Density of states near the Fermi level, mean nearest-neighbour distance and minimum optical phonon frequency computed for crystals of three elements

Below are density of states near the Fermi level, mean nearest-neighbour distance and minimum optical phonon frequency of 10 crystals of three elements. All values were calculated with LDA using ABINIT 10.8.3.

| crystal | DOS within 0.2 eV of the Fermi level (states/eV per atom) | mean nearest-neighbour distance (Å) | min. optical phonon at Γ (cm⁻¹) |
|---|---|---|---|
| ZrHfN2 (P-6m2) | 0.252 | 2.24 | 163.39 |
| YCu2Pb (Heusler) | 0.316 | 2.85 | 110.67 |
| CaAuAs (half-Heusler) | 0.050 | 2.77 | 106.78 |
| MgAgP (half-Heusler) | 0.053 | 2.59 | 186.96 |
| GeSnPb2 (P-4m2) | 0.194 | 2.77 | 21.88 |
| MgPdBi (half-Heusler) | 0.370 | 2.76 | 138.89 |
| ZrMoN2 (P-6m2) | 0.547 | 2.17 | 140.63 |
| HfGaAu2 (Heusler) | 0.340 | 2.80 | 89.84 |
| Li2AgGe (F-43m) | 0.256 | 2.64 | 149.50 |
| MgAgBi (half-Heusler) | 0.207 | 2.84 | 123.99 |

Of all entries, MgAgP reaches the highest minimum optical phonon frequency (186.96 cm⁻¹), while GeSnPb2 has the lowest (21.88 cm⁻¹). The minimum optical phonon frequency and the mean nearest-neighbour distance tend to move in opposite directions across the table. The trend breaks for YCu2Pb and GeSnPb2. Although the minimum optical phonon frequency of YCu2Pb is higher, at 110.67 cm⁻¹ against 21.88 cm⁻¹, its mean nearest-neighbour distance of 2.85 Å is larger than the 2.77 Å of GeSnPb2.